Values: bulk modulus, maximum zone-centre phonon frequency without LO shift and density of 11 crystals of three elements, obtained from HSE06 calculations run in the unnamed code.

| crystal | structure | bulk modulus (GPa) | max. phonon at Γ, no LO shift (cm⁻¹) | density (g/cm³) |
|---|---|---|---|---|
| HfTaGe | I4/mmm | 169 | 240 | 13.090 |
| HfIn3N4 | Pm-3m | 186 | 490 | 9.490 |
| Pd4SiGe | P4/mmm | 159 | 360 | 9.206 |
| NbVMo2 | F-43m | 243 | 291 | 9.127 |
| V6SnSb | Pm-3 | 193 | 277 | 7.740 |
| MgTa2O6 | C2/m | 122 | 889 | 7.184 |
| Al2NiAg | Heusler | 136 | 275 | 6.572 |
| BeCu3Te4 | P-43m | 57 | 475 | 6.045 |
| CoPd3Si8 | Pm-3m | 155 | 403 | 5.646 |
| MgSc3O | Pm-3m | 91 | 408 | 3.244 |
| BaMgAl3 | I-4m2 | 48 | 316 | 3.216 |

The bulk modulus mostly rises with the density: a higher density tends to come with a higher bulk modulus. Compare HfTaGe and NbVMo2: the density is 13.090 g/cm³ against 9.127 g/cm³, so higher for HfTaGe, but the bulk modulus of HfTaGe, 169 GPa, is lower than the 243 GPa of NbVMo2. Pd4SiGe and V6SnSb likewise run against the trend, since the density of Pd4SiGe is higher, 9.206 g/cm³ compared with 7.740 g/cm³, while its bulk modulus is lower, 159 GPa compared with 193 GPa.